# Band gaps of crystals of three elements

This table covers band gaps for 12 crystals of three elements. The numbers come from calculations. They were run in the unnamed plane-wave code with PBEsol0. The geometries were not relaxed in this step. They had been relaxed with PBEsol before. The atomic mass column needs no calculation. The formula fixes it.

```
crystal            band gap (eV)  mean atomic mass (u)
ZrHfO4 (I4_1/a)              6.6                 55.62
GaAlN2 (P3m1)                4.9                 31.18
ZnCdO2 (P3m1)                2.1                 52.45
LuGaO3 (Cm)                  4.2                 58.54
In2AsP (P3m1)                1.3                 83.88
ScGaN2 (P3m1)                4.1                 35.67
Ga3In2P5 (R3m)               2.3                 59.37
V2NiO6 (P-1)                 3.5                 28.51
Li5BrCl4 (I4/mmm)            7.7                 25.64
Ga2AsP (P3m1)                2.5                 61.34
Al2AsP (P3m1)                2.6                 39.96
Mg3ZnO4 (Cmmm)               5.9                 25.29
```

The mean atomic mass tends to go against the band gap. Crystals whose band gap is larger mostly have a mean atomic mass that is lower. ZrHfO4 and V2NiO6 break this trend. ZrHfO4 has the larger band gap of the two, 6.6 eV against 3.5 eV. Yet its mean atomic mass is higher: 55.62 u against 28.51 u. Here the band gap drops steadily: Al2AsP 2.6 eV, Ga2AsP 2.5 eV, In2AsP 1.3 eV. The only change is one element, going down its group.